### Effective electron mass, formation energy and band gap of crystals that contain beryllium

Each row is one of 7 crystals that contain beryllium. The columns give effective electron mass, formation energy and band gap. Every value was calculated with PBEsol, using GPAW.

| crystal | structure | electron mass (mₑ) | formation energy (eV/atom) | band gap (eV) |
|---|---|---|---|---|
| BaBeS2 | P3m1 | 0.325 | -1.01 | 1.16 |
| K4BeSb2 | R-3m | 0.252 | -0.33 | 1.10 |
| K4BeAsP | R3m | 0.277 | -0.38 | 1.04 |
| Be2Cd4Se3S3 | P3m1 | 0.143 | -0.59 | 0.95 |
| BaBeTe2 | P3m1 | 0.205 | -0.57 | 0.84 |
| BaBeSe2 | P3m1 | 0.224 | -0.87 | 0.82 |
| BeCd2Te2Se | P3m1 | 0.104 | -0.31 | 0.55 |

Sorting by effective electron mass roughly sorts by band gap too. The crystals with a larger effective electron mass mostly show a larger band gap. Not every pair fits. For BaBeSe2, the effective electron mass is 0.224 mₑ, larger than the 0.143 mₑ of Be2Cd4Se3S3. Its band gap of 0.82 eV is smaller than the 0.95 eV of Be2Cd4Se3S3.